## Net spin moment per atom and volume per atom of crystals that contain silver

Below you will find 12 crystals that contain silver, together with their net spin moment per atom and volume per atom. These numbers were calculated using VASP and PBE+U. Only the mean atomic mass column was not calculated in this way: it is taken from the formula.

```
crystal,structure,mean atomic mass (u),net moment per atom (μB),volume per atom (Å³)
VAgSbO4,P4_322,49.2,0.00,13.8
RbNiAgO2,Cccm,56.8,0.00,16.7
Gd2AgGe3,Fmmm,106.7,0.00,22.0
CrFeAg2O4,C2,48.4,0.08,12.7
Mn3Fe4AgO12,C2/m,34.4,0.11,10.7
CoAgAs2O7,P2_1,39.0,0.18,14.4
Li5MnAg3O6,Cc,33.9,0.20,12.3
Na4Co3Ag2O6,C2/c,38.7,0.20,13.4
Ti3CrAg3O8,R-3m,43.1,0.20,14.7
VAgSi2O6,C2/c,31.1,0.20,11.6
NiAg5F8,R-3m,53.6,0.21,16.5
CrAgF4,P2/c,39.3,0.50,14.9
```

There is a tendency here: the higher the mean atomic mass, the larger the volume per atom. It does not hold for every pair. Compare VAgSbO4 with CrAgF4. Although VAgSbO4 has the higher mean atomic mass of the two (49.2 u and 39.3 u), its volume per atom of 13.8 Å³ is smaller than the 14.9 Å³ of CrAgF4. Among the crystals in the table, 9 contain oxygen. Their mean volume per atom is 13.4 Å³, whereas the mean for the others is 17.8 Å³. The volume per atom ranges from 10.7 Å³ for Mn3Fe4AgO12 up to 22.0 Å³ for Gd2AgGe3.